The table below lists volume per atom, bulk modulus and Poisson's ratio for 12 crystals of space group F-43m, calculated with PBE in CP2K. Volumes from PBE tend to exceed measured values slightly, which makes the densities slightly low.

| crystal | volume per atom (Å³) | bulk modulus (GPa) | Poisson's ratio |
|---|---|---|---|
| GeSnO4 | 25.3 | 80 | 0.39 |
| HfSiO4 | 23.1 | 107 | 0.40 |
| TiGeO4 | 23.2 | 94 | 0.40 |
| SiCO4 | 13.6 | 174 | 0.33 |
| ZrSiO4 | 23.8 | 102 | 0.41 |
| TiSiO4 | 20.9 | 111 | 0.39 |
| Y4MgZnSe8 | 28.1 | 53 | 0.37 |
| LaYMgOs | 24.2 | 74 | 0.39 |
| TiCO4 | 16.7 | 132 | 0.38 |
| TaMnAlCo | 13.1 | 210 | 0.25 |
| SiGeO4 | 19.2 | 120 | 0.35 |
| TaNbW2 | 16.9 | 243 | 0.36 |

The largest volume per atom in the table is that of Y4MgZnSe8, at 28.1 Å³, and the smallest is that of TaMnAlCo, at 13.1 Å³. A larger volume per atom mostly goes together with a lower bulk modulus in this table. An exception is found in TaNbW2 and SiCO4: the volume per atom of TaNbW2 is larger (16.9 Å³ against 13.6 Å³), but its bulk modulus of 243 GPa is higher than the 174 GPa of SiCO4.